### Effective hole mass, effective electron mass and band gap across a set of crystals of space group Cm

For 7 crystals of space group Cm, we calculated the effective hole mass, effective electron mass and band gap with SCAN in VASP 6.6.1, and the results are listed in the table. Before these calculations, the structures had been relaxed with rev-vdW-DF2, which is not the method used for the values here.

```
crystal        hole mass (mₑ)  electron mass (mₑ)  band gap (eV)
ZnGeSn2O4                 2.5                 1.5          1.282
BiSbTe2S                  0.2                 0.2          0.575
Bi2Sb2Te3SeS2             0.3                 0.3          0.565
Bi2Sb2TeSe3S2             0.5                 0.2          0.552
W2Mo2Te6SeS               0.6                 0.6          0.541
BiSbSe2S                  0.3                 0.2          0.477
BiSbTeSeS                 0.9                 0.4          0.465
```

Of all the crystals listed, ZnGeSn2O4 has the largest effective hole mass (2.5 mₑ) and BiSbTe2S the smallest (0.2 mₑ). As a rule, the crystals with a larger effective hole mass also have a larger effective electron mass, though the rule is not strict. The tendency does not hold everywhere. Take Bi2Sb2TeSe3S2 and Bi2Sb2Te3SeS2: Bi2Sb2TeSe3S2 has the larger effective hole mass, 0.5 mₑ against 0.3 mₑ, but its effective electron mass of 0.2 mₑ is smaller than the 0.3 mₑ of Bi2Sb2Te3SeS2.